Here we look at 8 crystals that contain sodium. Their band gap and effective hole mass were calculated in FLEUR MaX-R8.1 with PBEsol, and the table below shows the results. Before these calculations, all structures were relaxed with a different method, r2SCAN.

| crystal | structure | band gap (eV) | hole mass (mₑ) |
|---|---|---|---|
| NaTlO2 | R-3m | 0.7 | 1.1 |
| NaLi2P | Heusler | 1.3 | 0.4 |
| NaTlS2 | R-3m | 0.7 | 0.8 |
| NaCl | rock salt | 5.0 | 1.2 |
| NaLi2As | Heusler | 1.1 | 0.3 |
| NaAgCl2 | P4/mmm | 1.2 | 0.7 |
| NaIrS2 | P-3m1 | 1.0 | 0.9 |
| NaBr | rock salt | 4.1 | 1.0 |

A plot of the effective hole mass against the band gap would show the points scattered without a clear trend.